We calculated the mean nearest-neighbour distance, elastic constant C11 and formation energy of 8 crystals of space group R-3m with PBE, using VASP, and collected the results in the table below.

| crystal | mean nearest-neighbour distance (Å) | C11 (GPa) | formation energy (eV/atom) |
|---|---|---|---|
| Li7Cu2N3 | 1.9887 | 114.75 | -0.3512 |
| GaInN2 | 2.2170 | 272.26 | 0.2124 |
| Ti2Si | 2.4747 | 113.71 | -0.1820 |
| AgAu | 2.9234 | 150.59 | -0.0452 |
| PbSnS2 | 2.9484 | 91.79 | -0.4693 |
| SnPbSe2 | 3.0541 | 82.55 | -0.4988 |
| CsRbH2 | 3.0939 | 19.61 | -0.1564 |
| Cs2Rb2PCl | 3.4747 | 17.14 | -0.7539 |

The highest elastic constant C11 in the table belongs to GaInN2 (272.26 GPa), and the lowest to Cs2Rb2PCl (17.14 GPa). As a rule of thumb for this table, the higher the elastic constant C11, the smaller the mean nearest-neighbour distance, although the trend is not strict. One exception is GaInN2 compared with Li7Cu2N3: GaInN2 has the higher elastic constant C11 of the two (272.26 GPa against 114.75 GPa), yet its mean nearest-neighbour distance is larger (2.2170 Å against 1.9887 Å).